For 6 films that contain lithium, the table shows the band gap and maximum atomic spin moment. These were obtained from LDA calculations in SIESTA. The structures used here come from an earlier relaxation with PBEsol.

```
crystal          crystal structure                    film  band gap (eV)  max. spin moment of an atom (μB)
LiMnPO4(100)                   I-4                  12.1 Å           1.31                             4.560
LiNiO2(100)                   C2/m                   7.1 Å           0.00                             0.595
Li4VMnO4F2(100)                  –  9 Å, Mn at the surface           0.00                             3.270
Li4VFeO4F2(100)                  –  9 Å, Fe at the surface           0.00                             2.790
Li2VMoO4(010)                 C2/m                   4.1 Å           0.00                             0.492
Li4VNiO4F2(100)                  –  9 Å, Ni at the surface           0.00                             1.034
```

The maximum atomic spin moment is largest for LiMnPO4(100), with 4.560 μB. It is smallest for Li2VMoO4(010), with 0.492 μB. The table shows a link between the two properties. A larger band gap mostly comes with a larger maximum atomic spin moment.